## Table of minimum direct gap and mean nearest-neighbour distance for films that contain silver

For 14 films that contain silver, the minimum direct gap and mean nearest-neighbour distance were calculated with PBEsol using GPAW 26.7.0. The results are collected in the following table.

| crystal | crystal structure | film | minimum direct gap (eV) | mean nearest-neighbour distance (Å) |
|---|---|---|---|---|
| AlAgSeS(010) | Cc | 12.2 Å | 1.8 | 2.3489 |
| Ag2S(010) | Cmcm | 13.9 Å | 1.1 | 2.4026 |
| CuAgSnSe3(010) | Cm | 6.2 Å | 0.2 | 2.4312 |
| CuAgCl2(001) | – | 11 Å, Cu at the surface | 0.9 | 2.4504 |
| AgBiSCl2(100) | Cmcm | 6.0 Å | 1.8 | 2.4837 |
| GaAgTeSe(010) | Cc | 12.9 Å | 1.1 | 2.5224 |
| AgBi2S3Br(010) | P2_1/m | 10.0 Å | 1.2 | 2.5752 |
| K3Ag2Bi5S10(11-20) | – | 10 Å, Ag at the surface | 0.8 | 2.6824 |
| AgInTe2(11-20) | P3m1 | 4.6 Å | 1.7 | 2.6873 |
| AgCl(001) | – | 11 Å, Ag at the surface | 2.1 | 2.7007 |
| AgBr(110) | – | 14 Å, Ag at the surface | 0.7 | 2.7784 |
| BaAgAs(11-20) | P6_3/mmc | 9.1 Å | 0.4 | 2.7798 |
| YAgTe2(100) | P-42_1m | 17.3 Å | 0.6 | 2.8283 |
| RbAg2Br3(001) | – | 10 Å, Ag at the surface | 1.5 | 2.9209 |

Within this set, the minimum direct gap shows no evident dependence on the mean nearest-neighbour distance. Although the mean nearest-neighbour distance of K3Ag2Bi5S10(11-20) (2.6824 Å) is close to that of AgInTe2(11-20) (2.6873 Å), the two differ clearly in minimum direct gap, with 0.8 eV against 1.7 eV.